This table holds calculated values of mean nearest-neighbour distance and shear modulus for 10 crystals of space group Pmm2. The calculations used PET-OMAD-S and were run in UPET 0.3.1. The mean atomic mass listed here is derived from the formula rather than calculated.

| crystal | mean atomic mass (u) | mean nearest-neighbour distance (Å) | shear modulus (GPa) |
|---|---|---|---|
| NbReP2 | 85.27 | 2.453 | 94.8 |
| AlGaSbP | 62.36 | 2.460 | 33.9 |
| Ta2WMoP4 | 95.70 | 2.466 | 114.3 |
| Ga6Sb3AsP2 | 76.71 | 2.491 | 32.4 |
| AlGa2InSb4 | 96.04 | 2.677 | 24.2 |
| In4Sb3P | 106.94 | 2.689 | 20.5 |
| Zr2WMoSi4Ge4 | 72.09 | 2.720 | 90.1 |
| AlAg6Sb | 99.50 | 2.843 | 30.4 |
| GaAg6Sb | 104.84 | 2.857 | 22.7 |
| Sr3SbP | 83.12 | 3.063 | 12.6 |

No crystal in the table exceeds the shear modulus of Ta2WMoP4, and none falls below that of Sr3SbP. As the mean nearest-neighbour distance grows, the shear modulus tends to fall, though not in every case.

Compare Zr2WMoSi4Ge4 and Ga6Sb3AsP2: the mean nearest-neighbour distance is 2.720 Å for Zr2WMoSi4Ge4 and 2.491 Å for Ga6Sb3AsP2, while the shear modulus is 90.1 GPa and 32.4 GPa. Against the tendency, the shear modulus of Zr2WMoSi4Ge4 is higher. A similar mean nearest-neighbour distance does not guarantee a similar shear modulus. NbReP2 and AlGaSbP have mean nearest-neighbour distances of 2.453 Å and 2.460 Å but shear moduli of 94.8 GPa and 33.9 GPa.